Crystals that contain manganese: calculated longitudinal speed of sound, elastic constant C33 and Young's modulus

We report the longitudinal speed of sound, elastic constant C33 and Young's modulus of 10 crystals that contain manganese. Each value was calculated with MACE-MPA-0, as implemented in MACE.

| crystal | structure | longitudinal speed of sound (km/s) | C33 (GPa) | Young's modulus (GPa) |
|---|---|---|---|---|
| MnP2O6 | P-31m | 8.25 | 252.63 | 226 |
| NbMnC2 | P6_3/mmc | 7.87 | 589.97 | 304 |
| NdMn6Si6 | P6/mmm | 6.14 | 350.44 | 192 |
| Mn2Ni9Pt | P4/mmm | 5.71 | 272.80 | 246 |
| MnFe2 | CdI2 type | 5.12 | 315.29 | 191 |
| MnFe2 | I4/mmm | 4.71 | 121.03 | 164 |
| MnFePt6 | P4/mmm | 4.52 | 325.43 | 243 |
| Mn2AlGaSn2 | P4mm | 4.14 | 138.80 | 98 |
| MnFe5 | P-3m1 | 4.12 | 217.22 | 144 |
| Mn6PdIr | P-6m2 | 3.93 | 168.89 | 161 |

A higher elastic constant C33 is, in most cases, accompanied by a higher Young's modulus. The trend does not hold for NdMn6Si6 and Mn2Ni9Pt. Although the elastic constant C33 of NdMn6Si6 is higher (350.44 GPa compared with 272.80 GPa), its Young's modulus is lower, at 192 GPa against 246 GPa. The highest elastic constant C33 in the set belongs to NbMnC2, at 589.97 GPa, while MnFe2 (I4/mmm) has the lowest elastic constant C33, at 121.03 GPa.